I calculated the Debye temperature, longitudinal speed of sound, formation energy and shear modulus of 11 crystals of space group Amm2 with MACE-MPA-0. The program used was MACE. The results are collected in the table.

```
crystal        elastic Debye temperature (K)  longitudinal speed of sound (km/s)  formation energy (eV/atom)  shear modulus (GPa)
Al2In6SbAs7                              230                                 4.1                     -0.2640                   22
Cu4Hg2GeSnSe8                            196                                 3.5                     -0.2689                   18
Sc3Ta3Al2N2                              371                                 5.0                     -0.7849                   63
CrW2As2C                                 285                                 4.1                      0.1908                   49
Ni2Pd4Sn3                                250                                 4.2                     -0.3721                   36
BaSiO3                                   430                                 5.4                     -2.8106                   50
ZrTi3N4O2                                426                                 7.4                     -2.0541                   34
Ba2Na3SrP3                               281                                 4.4                     -0.7937                   23
Mg3ZnTeS3                                260                                 4.8                     -1.1220                   16
Nb2Mo2Si5Ge3                             585                                 7.2                     -0.3561                  131
SrTi2SnO6                                414                                 5.2                     -2.8991                   43
```

The highest formation energy in the table belongs to CrW2As2C (0.1908 eV/atom). The lowest formation energy belongs to SrTi2SnO6 (-2.8991 eV/atom). In most cases, a higher longitudinal speed of sound goes with a lower formation energy. One exception can be seen when Nb2Mo2Si5Ge3 is compared with Mg3ZnTeS3. Nb2Mo2Si5Ge3 has the higher longitudinal speed of sound, 7.2 km/s against 4.8 km/s. But its formation energy is higher, -0.3561 eV/atom against -1.1220 eV/atom. ZrTi3N4O2 and SrTi2SnO6 also do not follow the tendency. Of the two, ZrTi3N4O2 has the higher longitudinal speed of sound, 7.4 km/s compared with 5.2 km/s. Its formation energy, however, is higher. It is -2.0541 eV/atom for ZrTi3N4O2 and -2.8991 eV/atom for SrTi2SnO6.